# Bulk moduli for crystals of space group Fm-3m

The table lists the bulk moduli of 8 crystals of space group Fm-3m, calculated with LDA in the unnamed plane-wave code. The column of mean atomic mass comes from the chemical formula alone.

```
crystal	bulk modulus (GPa)	mean atomic mass (u)
K2PtCl6	25	54.0
LaBi	56	173.9
Zn	100	65.4
Cd	69	112.4
InSb	61	118.3
WC	406	97.9
GeSe	71	75.8
Rb2SnBr6	20	85.5
```

Across these crystals, the bulk modulus does not follow the mean atomic mass in any clear way. Range of the bulk modulus: from 20 GPa for Rb2SnBr6 to 406 GPa for WC.